# Crystals that contain arsenic: calculated volume per atom and formation energy

We calculated the volume per atom and formation energy of 18 crystals that contain arsenic with PET-MAD-S 1.6, using UPET, and collect the results in the table below. The mean atomic mass is determined by the composition and is therefore not an outcome of the calculations.

```
crystal         structure  volume per atom (Å³)  formation energy (eV/atom)  mean atomic mass (u)
GaB4As2N3             R3m                10.151                      -0.121                    30
Ca6AsPN2           Pmn2_1                21.059                      -1.273                    37
B4SbAsP2             Pmm2                13.585                      -0.109                    38
AlBAs2                 Cm                19.370                       0.057                    47
Mg2Cu2AsP           P-6m2                16.241                      -0.389                    47
AlGa5As3P2N            Pm                19.819                      -0.387                    56
Al2InBAs4             R3m                21.932                      -0.220                    60
Al5In3As8            P3m1                24.922                      -0.495                    67
AlGa4As5              I-4                22.829                      -0.477                    68
AgAs3          Cu3Au type                19.052                       0.556                    83
In5As3P2             Imm2                27.290                      -0.375                    86
AlGa6InSb6As2        Imm2                28.241                      -0.244                    90
Ga4In2Sb4AsP         P3m1                28.237                      -0.286                    92
AlIn2Sb2As             Pm                30.782                      -0.283                    96
SbAsTe2Se            Imm2                28.229                       0.049                   106
CdPbAsP        I2_12_12_1                28.360                      -0.020                   106
Cd2AsI                R3m                33.563                      -0.402                   107
AlGaIn2Bi2As2        Pmm2                30.086                      -0.190                   112
```

In general, the volume per atom increases with the mean atomic mass, so that a higher mean atomic mass mostly goes along with a larger volume per atom. For AgAs3 and Ca6AsPN2 the trend is reversed: AgAs3 has the higher mean atomic mass of the two (83 u against 37 u), while its volume per atom is smaller (19.052 Å³ against 21.059 Å³). The largest volume per atom in the table belongs to Cd2AsI (33.563 Å³) and the smallest volume per atom to GaB4As2N3 (10.151 Å³). A mean volume per atom of 16.259 Å³ is found for the 4 crystals that contain boron, and one of 25.622 Å³ for all others. The calculations leave open whether all of the crystals considered can be made, as some of them exist only on paper.